The 17 crystals that contain caesium in this table are compared by minimum optical phonon frequency, volume per atom and Young's modulus. The calculations used PET-OMat-S and were run in UPET 0.3.1.

| crystal | min. optical phonon at Γ (cm⁻¹) | volume per atom (Å³) | Young's modulus (GPa) |
|---|---|---|---|
| CsYSn2O6 (P4/mmm) | −151 | 14.053 | 204 |
| CsYZr2O6 (P4/mmm) | −161 | 14.435 | 182 |
| CsBe4P3 (P4/mmm) | 61 | 17.194 | 92 |
| Cs2ZrNi3F12 (R-3m) | 34 | 17.091 | 63 |
| CsLaSi4 (Pmmm) | 46 | 28.466 | 51 |
| CsCu4As3 (P4/mmm) | 49 | 21.050 | 45 |
| Cs3NbAl2Ge3 (P-62m) | 51 | 35.117 | 35 |
| CsRbCa2Cl6 (P4/mmm) | 14 | 32.322 | 33 |
| CsBa2PCl2 (P-6m2) | 28 | 38.409 | 28 |
| CsLaCl4 (R-3m) | 41 | 34.716 | 24 |
| Cs2CdPbBr6 (P4/mmm) | −26 | 39.261 | 22 |
| Cs3RbCl4 (Cmmm) | 26 | 36.013 | 19 |
| Cs2MnFeS4 (Imm2) | 27 | 29.584 | 17 |
| Cs2SnPbI6 (P4/m) | −48 | 49.745 | 16 |
| CsSnI2Cl (Pmmm) | −90 | 44.078 | 14 |
| Cs2Rb2PCl (R-3m) | 36 | 48.702 | 12 |
| Cs2NiBrCl5 (I4mm) | 44 | 32.248 | 11 |

In most of the table, where the volume per atom is larger, the Young's modulus is lower. Compare Cs2CdPbBr6 (volume per atom 39.261 Å³, Young's modulus 22 GPa) with Cs2NiBrCl5 (volume per atom 32.248 Å³, Young's modulus 11 GPa). The volume per atom is larger for Cs2CdPbBr6, but the Young's modulus is higher, contrary to the tendency. Another exception is Cs3NbAl2Ge3. Its volume per atom of 35.117 Å³ is larger than the 29.584 Å³ of Cs2MnFeS4, yet its Young's modulus, 35 GPa, is higher than that of Cs2MnFeS4 (17 GPa). The mean volume per atom is 38.070 Å³ for the 7 crystals that contain chlorine and 26.600 Å³ for all others. No crystal in the table exceeds the volume per atom of Cs2SnPbI6, which is 49.745 Å³, and none falls below that of CsYSn2O6, which is 14.053 Å³. Where a phonon frequency in the table is negative, it is to be read as imaginary, and the structure is then not stable in this form.